Calculated band gaps of crystals of space group Cmmm

Using ABINIT with PBEsol, the band gaps were calculated for 13 crystals of space group Cmmm, and the results are collected below. All calculations start from geometries previously relaxed with PBE. Unlike the other columns, the mean atomic mass is determined by the formula alone.

```
crystal,mean atomic mass (u),band gap (eV)
TaMo,138.4,0.0
HfMo,137.2,0.0
Pb4SeS3,125.5,0.3
AgMo,101.9,0.0
TiMo,71.9,0.0
AlMo,61.5,0.0
Ba3ZrTi2O9,49.5,2.0
HfSiO4,45.1,1.8
YSc6InN8,36.6,0.4
SnSiO4,35.1,1.7
ZrSiO4,30.6,1.3
SiGeO4,27.5,2.7
TiSiO4,23.3,1.0
```

In the series TiSiO4 1.0 eV, ZrSiO4 1.3 eV, HfSiO4 1.8 eV, where one element moves down its group, the band gap rises at each step. A larger band gap is, for the most part, accompanied by a lower mean atomic mass. The tendency does not hold for Ba3ZrTi2O9 compared with TiSiO4. Although the band gap of Ba3ZrTi2O9 is larger, 2.0 eV as opposed to 1.0 eV, its mean atomic mass of 49.5 u is higher than the 23.3 u of TiSiO4. The 6 crystals that contain oxygen have a mean band gap of 1.8 eV, compared with 0.1 eV for the rest.